Calculations with SevenNet-0 in SevenNet 0.13.0 were carried out for 15 crystals that contain platinum. The resulting formation energy and mean nearest-neighbour distance are summarized in the table. It should be kept in mind that the mean atomic mass follows from the formula and is not a calculated result.

| crystal | structure | mean atomic mass (u) | formation energy (eV/atom) | mean nearest-neighbour distance (Å) |
|---|---|---|---|---|
| GdPtBi | P4_2/mmc | 187.10 | -0.834 | 2.970 |
| FePt3 | C2/m | 160.27 | -0.089 | 2.671 |
| NiPt | R-3m | 126.89 | -0.026 | 2.628 |
| FePt | P4/mmm | 125.46 | -0.226 | 2.700 |
| Zn3Pt2 | P6_3/mmc | 117.26 | -0.334 | 2.589 |
| Fe2CoNiPt3Rh | Pm | 114.68 | -0.102 | 2.599 |
| Co2NiPdPt2 | C2/m | 112.19 | -0.051 | 2.626 |
| FeNi2Pt | P2/m | 92.08 | -0.044 | 2.580 |
| NiPtSiGe | Pm | 88.62 | -0.511 | 2.393 |
| Co2Cu4PtRu | P4mm | 83.53 | 0.076 | 2.524 |
| MnFe3NiPt | P4mm | 79.37 | -0.037 | 2.508 |
| NiPtSi2 | Pmn2_1 | 77.49 | -0.599 | 2.384 |
| Fe2Ni5Pt | Pmmm | 75.03 | -0.041 | 2.488 |
| Ni4Pt2Si5Ge | Pm | 69.83 | -0.459 | 2.374 |
| Ni3PtSi4 | Pm | 60.44 | -0.553 | 2.328 |

In most cases, the mean nearest-neighbour distance is larger where the mean atomic mass is higher. An exception to this tendency is provided by Zn3Pt2 and Co2NiPdPt2: Zn3Pt2 has the higher mean atomic mass of the two (117.26 u against 112.19 u), yet its mean nearest-neighbour distance (2.589 Å) is smaller than that of Co2NiPdPt2 (2.626 Å).